**Crystals that contain magnesium compared by elastic constant C44, maximum zone-centre phonon frequency without LO shift and Young's modulus**

The rows hold 11 crystals that contain magnesium. Their elastic constant C44, maximum zone-centre phonon frequency without LO shift and Young's modulus are calculated values, obtained with SevenNet-l3i5 in SevenNet 0.13.0. The mean atomic mass is not a calculated result. It follows from the formula.

| crystal | structure | C44 (GPa) | max. phonon at Γ, no LO shift (cm⁻¹) | Young's modulus (GPa) | mean atomic mass (u) |
|---|---|---|---|---|---|
| Mg5Te4S | R3m | 11 | 323.30 | 35.0 | 66 |
| Mg11Co2 | I-43m | 12 | 332.85 | 42.8 | 30 |
| MgZn4Te2Se3 | R3m | 17 | 268.97 | 51.0 | 78 |
| Mg2SnPBr3 | P4/mmm | 18 | 184.52 | 63.4 | 63 |
| Mg3CuS4 | P-6m2 | 23 | 339.40 | 43.9 | 33 |
| MgAg | CsCl type | 24 | 181.02 | 37.1 | 66 |
| Mg4N | Pm-3m | 30 | 496.20 | 82.0 | 22 |
| MgFeB4 | P6/mmm | 35 | 780.45 | 202.5 | 21 |
| Mg2Zn3O5 | R3m | 36 | 581.38 | 113.2 | 32 |
| Mg3ZnSe4 | Pm-3m | 36 | 202.01 | 86.2 | 57 |
| Mg2Sc3AlO8 | R-3m | 66 | 624.73 | 185.4 | 24 |

Where the mean atomic mass is higher, the maximum zone-centre phonon frequency without LO shift is mostly lower. Mg5Te4S breaks the tendency. With 66 u, its mean atomic mass is higher than the 57 u of Mg3ZnSe4. Its maximum zone-centre phonon frequency without LO shift of 323.30 cm⁻¹ is higher than the 202.01 cm⁻¹ of Mg3ZnSe4. The maximum zone-centre phonon frequency without LO shift of MgFeB4 is the highest here, at 780.45 cm⁻¹. That of MgAg is the lowest, at 181.02 cm⁻¹.